## Calculated maximum shift of a host atom and outward shift of the neighbours of point defects in crystals that contain antimony

Calculated values of maximum shift of a host atom and outward shift of the neighbours are given below for 12 point defects in crystals that contain antimony. All calculations used SevenNet-l3i5 and were run in SevenNet 0.13.0.

\begin{tabular}{lrrrr}
\hline
crystal & crystal structure & defect & max. shift of a host atom (Å) & mean outward shift of neighbours (Å) \\
\hline
Sb2TeSe2 & – & Sb-on-Se antisite, sheet, cell of 35 atoms & 0.2 & -0.05 \\
GaInSb2 & P-4m2 & In vacancy, cell of 31 atoms & 0.4 & -0.36 \\
TaRuSb & half-Heusler & Ta-on-Sb antisite, cell of 24 atoms & 0.1 & -0.06 \\
SrCuSb & P6\_3/mmc & Sr-on-Sb antisite, cell of 24 atoms & 0.2 & 0.18 \\
AlGa4Sb5 & Imm2 & Ga vacancy (site 1 of 2), cell of 29 atoms & 0.3 & -0.26 \\
Al2GaIn2Sb5 & R3m & In-on-Sb antisite (next to 3 Al and 1 In), cell of 30 atoms & 0.1 & 0.04 \\
In4SbP3 & P-43m & Sb vacancy, cell of 31 atoms & 0.4 & -0.39 \\
InAlSb2 & R3m & Sb vacancy (next to 3 Al and 1 In), cell of 27 atoms & 2.8 & -0.63 \\
Al2GaSb3 & P3m1 & Al vacancy (site 1 of 2), cell of 23 atoms & 0.3 & -0.25 \\
InBi2SbTe3Se3 & – & Sb-on-Bi antisite (next to 4 Se and 2 Te), sheet, cell of 20 atoms & 0.1 & -0.05 \\
GaAlSb2 & P3m1 & Sb-on-Ga antisite (site 2 of 3), cell of 36 atoms & 0.3 & 0.19 \\
In4Sb3As & P-4m2 & As vacancy, cell of 31 atoms & 0.7 & -0.25 \\
\hline
\end{tabular}

There is a general tendency for the maximum shift of a host atom to be smaller where the outward shift of the neighbours is larger. The Sb-on-Ga antisite in GaAlSb2 and the Ta-on-Sb antisite in TaRuSb are an exception: the outward shift of the neighbours of the Sb-on-Ga antisite in GaAlSb2 is larger (0.19 Å against −0.06 Å), but its maximum shift of a host atom of 0.3 Å is larger than that of the Ta-on-Sb antisite in TaRuSb (0.1 Å). The comparison of the Sr-on-Sb antisite in SrCuSb with the Sb-on-Bi antisite in InBi2SbTe3Se3 also runs counter to the pattern. The outward shift of the neighbours is larger for the Sr-on-Sb antisite in SrCuSb (0.18 Å against −0.05 Å), whereas the maximum shift of a host atom of the Sr-on-Sb antisite in SrCuSb is larger (0.2 Å against 0.1 Å).